Calculated density, mean nearest-neighbour distance and band gap of crystals that contain zinc

Using VASP and MS-B86bl, we calculated the density, mean nearest-neighbour distance and band gap for 8 crystals that contain zinc, and the table shows the results.

```
crystal     structure  density (g/cm³)  mean nearest-neighbour distance (Å)  band gap (eV)
ZnCN2            R-3m              4.0                                 1.48            2.3
TiZnO3            R-3              5.0                                 1.93            3.3
ZnO          P4_2/mnm              5.3                                 1.97            0.9
ZnSiAsP    I2_12_12_1              4.1                                 2.33            1.4
ZrZnNi4         F-43m              8.6                                 2.50            0.0
Zn2Si    antifluorite              5.2                                 2.54            0.0
Zn2Ge    antifluorite              6.3                                 2.59            0.0
ZnTe      zinc blende              5.5                                 2.66            1.4
```

Here density and band gap pull in opposite directions. Where the density is higher, the band gap is usually smaller. Not every crystal fits. ZnTe has a density of 5.5 g/cm³ and Zn2Si one of 5.2 g/cm³, so the density of ZnTe is higher. Yet the band gap of ZnTe is larger: 1.4 eV against 0.0 eV.